## Point defects in crystals that contain sulfur: defect formation energy, outward shift of the neighbours and maximum shift of a host atom

I ran 12 point defects in crystals that contain sulfur through SevenNet at the SevenNet-0+D3(BJ) level. The table gives their defect formation energy, outward shift of the neighbours and maximum shift of a host atom.

```
crystal,crystal structure,defect,defect formation energy (eV),mean outward shift of neighbours (Å),max. shift of a host atom (Å)
Sb4Se3SI4,Pm,"Se-on-I antisite (site 3 of 4), cell of 24 atoms",0.98,-0.240,0.2
W3MoSe5S3,P3m1,"S-on-Se antisite (site 2 of 5), cell of 36 atoms",-0.52,-0.060,0.1
Hf2PtS6,P-3m1,"Hf vacancy, cell of 35 atoms",7.98,-0.057,0.2
Pt2SnS6,P-3m1,"S-on-Sn antisite, cell of 36 atoms",2.80,-0.053,0.1
HfS2,CdI2 type,"Hf vacancy, +1.5% biaxial strain in the (0001) plane, cell of 26 atoms",6.96,-0.038,0.8
Mo2TeSeS2,P3m1,"S-on-Se antisite, −3% biaxial strain in the (0001) plane, cell of 24 atoms",-0.55,-0.023,0.0
Ga4SeS3,Imm2,"S-on-Se antisite, cell of 32 atoms",-0.30,-0.021,0.0
WMo3SeS7,P3m1,"Mo-on-W antisite, cell of 48 atoms",-0.05,-0.002,0.0
Ga2In2Se3S,P3m1,"Se-on-S antisite, +1% biaxial strain in the (0001) plane, cell of 32 atoms",0.15,0.046,0.0
WMoSe2S2,P3m1,"S-on-W antisite, cell of 24 atoms",3.90,0.047,0.1
HfSeS,P3m1,"Se vacancy, cell of 26 atoms",2.69,0.231,0.2
ZrS2,–,"S vacancy, sheet, cell of 35 atoms",2.30,0.325,0.3
```

Maximum shift of a host atom and outward shift of the neighbours don't seem related here. Neither one tells you much about the other. Of all these crystals, the S vacancy in ZrS2 has the largest outward shift of the neighbours and the Se-on-I antisite in Sb4Se3SI4 the smallest. The values are 0.325 Å and -0.240 Å. All defects here are neutral, and the energies refer to exchange of atoms with the pure elements.